Here are calculated Poisson's ratio and formation energy for 14 crystals of space group R3. The calculations were done with PBEsol in Quantum ESPRESSO.

| crystal | Poisson's ratio | formation energy (eV/atom) |
|---|---|---|
| Sc2AlInO6 | 0.311 | -2.957 |
| Mg2TiSiO6 | 0.269 | -2.916 |
| NaLiTa2O6 | 0.227 | -2.725 |
| Al3InO6 | 0.271 | -2.697 |
| Na2TaNbO6 | 0.280 | -2.644 |
| Mg2TiGeO6 | 0.281 | -2.611 |
| Mg2TiSnO6 | 0.285 | -2.566 |
| Mg2SiGeO6 | 0.254 | -2.536 |
| Al5GaN6 | 0.257 | -1.347 |
| Hf3Si3N8 | 0.298 | -1.293 |
| Zr3Si3N8 | 0.303 | -1.245 |
| Co3IrSi4 | 0.312 | -0.670 |
| Ba2SrAl3Ge3H3 | 0.189 | -0.563 |
| Ba2SrAl3Si3H3 | 0.194 | -0.484 |

The highest Poisson's ratio in the table belongs to Co3IrSi4 (0.312), the lowest to Ba2SrAl3Ge3H3 (0.189). Knowing the formation energy of a crystal here tells you little about its Poisson's ratio. Mean Poisson's ratio: 0.244 for the 5 crystals that contain aluminium, 0.279 for all others.